## Ionisation energy and band gap in single layers

Values of ionisation energy and band gap are given for 11 single layers. All were obtained from LDA calculations performed with PySCF. Structural relaxation preceded these calculations and was performed with r2SCAN+rVV10.

| crystal | ionisation energy (eV) | band gap (eV) |
|---|---|---|
| GeSnSeS | 4.97 | 0.97 |
| SnSe | 4.84 | 1.01 |
| WS2 | 5.92 | 1.88 |
| MoTe2 | 5.10 | 1.08 |
| Ge4TeSe3 | 4.68 | 1.11 |
| GeO | 5.57 | 2.11 |
| Sn3Se3S | 5.10 | 0.27 |
| BN | 6.17 | 4.56 |
| SnO | 5.74 | 2.50 |
| PbBr2 | 7.37 | 2.73 |
| MoO3 | 8.74 | 1.71 |

Of the crystals listed, BN has the largest band gap (4.56 eV) and Sn3Se3S the smallest (0.27 eV). The band gap and the ionisation energy tend to increase together across the table. Contrary to this tendency, the ionisation energy of Ge4TeSe3 (4.68 eV) is lower than that of Sn3Se3S (5.10 eV), even though the band gap of Ge4TeSe3 (1.11 eV) is larger than that of Sn3Se3S (0.27 eV). Averaged over the 4 crystals that contain selenium, the band gap is 0.84 eV. Over the other crystals it is 2.37 eV.